Table of maximum shift of a host atom, maximum gap near the Fermi level, defect formation energy and maximum atomic spin moment for cadmium vacancies in crystals that contain oxygen

This memo reports maximum shift of a host atom, maximum gap near the Fermi level, defect formation energy and maximum atomic spin moment for 10 cadmium vacancies in crystals that contain oxygen. All values come from r2SCAN calculations in the unnamed code.

```json
[
  {"crystal": "CdSiSnO5", "crystal structure": "C2/c", "defect": "Cd vacancy, cell of 47 atoms", "max. shift of a host atom (Å)": 0.2, "max. gap near the Fermi level (eV)": 2.39, "defect formation energy (eV)": 6.13, "max. spin moment of an atom (μB)": 0.823},
  {"crystal": "MgZn3Cd2O6", "crystal structure": "Cm", "defect": "Cd vacancy (site 1 of 2), cell of 35 atoms", "max. shift of a host atom (Å)": 0.2, "max. gap near the Fermi level (eV)": 1.00, "defect formation energy (eV)": 5.31, "max. spin moment of an atom (μB)": 0.372},
  {"crystal": "ZnCdSn2O6", "crystal structure": "R3", "defect": "Cd vacancy, cell of 39 atoms", "max. shift of a host atom (Å)": 0.2, "max. gap near the Fermi level (eV)": 1.90, "defect formation energy (eV)": 6.47, "max. spin moment of an atom (μB)": 0.372},
  {"crystal": "CaCdSi2O6", "crystal structure": "C2/c", "defect": "Cd vacancy, cell of 39 atoms", "max. shift of a host atom (Å)": 0.3, "max. gap near the Fermi level (eV)": 4.39, "defect formation energy (eV)": 6.37, "max. spin moment of an atom (μB)": 0.251},
  {"crystal": "ZnCdO2", "crystal structure": "Cm", "defect": "Cd vacancy, +3% biaxial strain in the (10-10) plane, cell of 35 atoms", "max. shift of a host atom (Å)": 0.3, "max. gap near the Fermi level (eV)": 0.28, "defect formation energy (eV)": 5.11, "max. spin moment of an atom (μB)": 0.399},
  {"crystal": "ScInCdO4", "crystal structure": "R3m", "defect": "Cd vacancy, cell of 48 atoms", "max. shift of a host atom (Å)": 0.1, "max. gap near the Fermi level (eV)": 1.54, "defect formation energy (eV)": 6.01, "max. spin moment of an atom (μB)": 0.496},
  {"crystal": "Cd2GeSnO6", "crystal structure": "R3", "defect": "Cd vacancy (site 2 of 2), cell of 39 atoms", "max. shift of a host atom (Å)": 0.1, "max. gap near the Fermi level (eV)": 1.63, "defect formation energy (eV)": 5.82, "max. spin moment of an atom (μB)": 0.256},
  {"crystal": "ZnCd3O4", "crystal structure": "P-43m", "defect": "Cd vacancy, cell of 31 atoms", "max. shift of a host atom (Å)": 0.2, "max. gap near the Fermi level (eV)": 0.37, "defect formation energy (eV)": 5.40, "max. spin moment of an atom (μB)": 0.278},
  {"crystal": "Zn2CdO3", "crystal structure": "Cmc2_1", "defect": "Cd vacancy, cell of 23 atoms", "max. shift of a host atom (Å)": 0.4, "max. gap near the Fermi level (eV)": 0.76, "defect formation energy (eV)": 5.00, "max. spin moment of an atom (μB)": 0.483},
  {"crystal": "MgZnCd2S2O2", "crystal structure": "Amm2", "defect": "Cd vacancy, cell of 31 atoms", "max. shift of a host atom (Å)": 0.7, "max. gap near the Fermi level (eV)": 1.79, "defect formation energy (eV)": 5.22, "max. spin moment of an atom (μB)": 0.276}
]
```

In general, where the maximum gap near the Fermi level is larger, the defect formation energy is higher too. Compare the Cd vacancy in MgZnCd2S2O2 and the Cd vacancy in ScInCdO4. The maximum gap near the Fermi level of the Cd vacancy in MgZnCd2S2O2 is larger, 1.79 eV against 1.54 eV, yet its defect formation energy of 5.22 eV is lower than the 6.01 eV of the Cd vacancy in ScInCdO4.

The Cd vacancy in ZnCdSn2O6 has the highest defect formation energy in the table, at 6.47 eV, and the Cd vacancy in Zn2CdO3 the lowest, at 5.00 eV. The mean defect formation energy is 5.42 eV over the 6 crystals that contain zinc and 6.08 eV over the others. The energies listed are for neutral defects, with the pure elements as the source and sink of atoms.